We consider 10 crystals that contain oxygen. Their mean nearest-neighbour distance and density were calculated at the SevenNet-0 level with SevenNet and are listed in the table. The mean atomic mass in the table is not a result of the calculations but follows directly from the formula.

| crystal | structure | mean nearest-neighbour distance (Å) | density (g/cm³) | mean atomic mass (u) |
|---|---|---|---|---|
| CuBiSeO | P4/nmm | 2.431 | 8.6 | 92 |
| Sr4PtO6 | R-3c | 2.275 | 6.3 | 58 |
| Sr2NiTeO6 | P4/mcc | 2.094 | 5.8 | 46 |
| Ni2CuO4 | spinel | 1.953 | 5.7 | 35 |
| Na2TaNbO6 | R-3 | 2.086 | 5.6 | 42 |
| NaLiSn4O6 | P-3m1 | 2.253 | 5.4 | 50 |
| K2La2Zr3SnO12 | I4mm | 2.232 | 5.4 | 47 |
| SrTiCuO4 | I4mm | 2.024 | 5.2 | 38 |
| ZrHfO4 | C2 | 1.964 | 3.1 | 56 |
| NaHO | R3m | 1.408 | 2.1 | 13 |

The values of the density span a range between NaHO, at 2.1 g/cm³, and CuBiSeO, at 8.6 g/cm³. The density and the mean nearest-neighbour distance broadly rise together: a higher density usually goes with a larger mean nearest-neighbour distance. Ni2CuO4 runs against this trend. Its density is higher than that of NaLiSn4O6 (5.7 g/cm³ against 5.4 g/cm³), yet its mean nearest-neighbour distance is smaller (1.953 Å against 2.253 Å). The 3 crystals that contain copper have a mean density of 6.5 g/cm³, the others one of 4.8 g/cm³.